Below are density of states near the Fermi level and surface energy of 14 films with (100) faces, calculated with PBEsol using the unnamed code.

| crystal | crystal structure | film | DOS within 0.2 eV of the Fermi level (states/eV per atom) | surface energy (J/m²) |
|---|---|---|---|---|
| HfTiMo2Si4(100) | C2/m | 6.3 Å | 0.7 | 2.506 |
| YRu2P2(100) | I4/mmm | 4.0 Å | 0.8 | 2.163 |
| Zr2Sb(100) | I4/mmm | 4.1 Å | 1.3 | 1.659 |
| MgPd2Pt5(100) | I4/mmm | 9.7 Å | 1.2 | 2.153 |
| TaW(100) | Cmmm | 8.0 Å | 1.0 | 3.699 |
| Ni4SiGe(100) | Pmn2_1 | 3.7 Å | 1.0 | 2.036 |
| Nb2AlN3(100) | C2/m | 14.0 Å | 0.3 | 2.912 |
| ThFe2Si2(100) | I4/mmm | 6.0 Å | 1.1 | 2.484 |
| HfCo2Si2(100) | I4/mmm | 3.7 Å | 0.9 | 2.625 |
| Mn2PtRuP2(100) | Pmn2_1 | 3.6 Å | 0.7 | 1.907 |
| HfNi2Si2(100) | I4/mmm | 9.3 Å | 0.7 | 2.507 |
| Nb7Ru(100) | I4/mmm | 6.9 Å | 1.2 | 2.575 |
| AuSn2(100) | Pbca | 6.9 Å | 0.5 | 0.704 |
| Ni2SiGe(100) | P2_1 | 4.6 Å | 0.4 | 0.889 |

- The density of states near the Fermi level ranges from 0.3 states/eV per atom for Nb2AlN3(100) to 1.3 states/eV per atom for Zr2Sb(100).
- The surface energy says little about the density of states near the Fermi level here.
- Similar surface energy does not mean similar density of states near the Fermi level: HfTiMo2Si4(100) and ThFe2Si2(100) have 2.506 J/m² and 2.484 J/m², but 0.7 states/eV per atom and 1.1 states/eV per atom.